We ran optB86b-vdW calculations in VASP for 8 crystals that contain germanium, and the table shows the resulting effective hole mass, effective electron mass and band gap. Before these calculations, the crystal structures had been relaxed with rVV10.

```
crystal        structure  hole mass (mₑ)  electron mass (mₑ)  band gap (eV)
Sc2Ge2Te5          P-3m1            0.80                0.53           0.72
GeSnS4             P-3m1            0.64                0.41           0.45
Ge4Sn2Pb2SeS7         Cm            0.68                0.34           0.98
Ge2SnPbSe3S           Cm            0.66                0.34           0.77
Ge6Sn2TeSe6S          Cm            0.43                0.29           0.73
ScGeSb3S7           P3m1            0.99                0.26           0.70
InGeSb3S7           P3m1            0.81                0.24           0.57
GeBiSb3S7           P3m1            0.41                0.22           0.45
```

If you sort by effective hole mass, ScGeSb3S7 comes out on top with 0.99 mₑ, while GeBiSb3S7 sits at the bottom with 0.41 mₑ. Knowing the effective hole mass of a crystal here tells you little about its band gap.